### The defect formation energy and maximum shift of a host atom of point defects in crystals that contain silicon

The table lists 6 point defects in crystals that contain silicon. For each one it gives the defect formation energy and maximum shift of a host atom. All values were calculated with PET-MAD-S 1.6 in UPET.

```
crystal     crystal structure                                                                             defect  defect formation energy (eV)  max. shift of a host atom (Å)
Si3Ge2C                  P3m1                                                  Cu interstitial, cell of 25 atoms                           1.1                          0.635
Si15C                    Amm2                                        Si vacancy (site 7 of 11), cell of 31 atoms                           3.4                          0.566
PdPt2IrSi4                 Pm  Si vacancy (site 3 of 4), +2% biaxial strain in the (001) plane, cell of 31 atoms                           1.9                          0.215
ZrTi3Si8                 Amm2                         Si vacancy (next to 6 Si, 4 Ti and 2 Zr), cell of 35 atoms                           0.8                          0.179
Si3Ge4Sn                 Pmm2                                                Si-on-Sn antisite, cell of 32 atoms                          -0.1                          0.177
W3MoSi8                  C2/m                                          W vacancy (site 1 of 2), cell of 35 atoms                           3.6                          0.063
```

The defect formation energy ranges from -0.1 eV for the Si-on-Sn antisite in Si3Ge4Sn up to 3.6 eV for the W vacancy in W3MoSi8. In this set, the defect formation energy does not track the maximum shift of a host atom. The two seem unrelated.

The defect energies refer to the pure elements as the source and sink of atoms. The defects themselves are neutral.